Here we turn to 8 films that contain titanium, whose density of states near the Fermi level and work function were calculated with LDA. All calculations were made in CP2K, and the table below sets out the results. The crystal structures had been relaxed beforehand with another method, PBE.

```
crystal         crystal structure    film  DOS within 0.2 eV of the Fermi level (states/eV per atom)  work function (eV)
TiMo3CN(100)                 Imm2   8.5 Å                                                      0.792               4.296
TiVCo2Si2(100)             Pmn2_1   5.4 Å                                                      1.148               4.883
Ti4CN3(11-20)                R-3m   6.0 Å                                                      0.545               3.866
Zr3TiN2(010)                 Amm2  15.4 Å                                                      0.778               3.640
ZrTiSi2(100)               Pmn2_1   3.7 Å                                                      0.761               4.283
TiNiSi(100)                  Pnma   6.2 Å                                                      0.874               4.693
TiH2(111)                fluorite   7.7 Å                                                      0.793               4.635
TiV4Si3(101)               I4/mcm   6.3 Å                                                      1.068               4.350
```

The highest density of states near the Fermi level in the table belongs to TiVCo2Si2(100) (1.148 states/eV per atom), the lowest to Ti4CN3(11-20) (0.545 states/eV per atom). A larger work function mostly goes together with a higher density of states near the Fermi level in this table, although some crystals depart from this. Ti4CN3(11-20) is an exception: its work function is larger than that of Zr3TiN2(010) (3.866 eV against 3.640 eV), yet its density of states near the Fermi level is lower, 0.545 states/eV per atom against 0.778 states/eV per atom. The 4 crystals that contain silicon have a mean density of states near the Fermi level of 0.963 states/eV per atom, the others one of 0.727 states/eV per atom.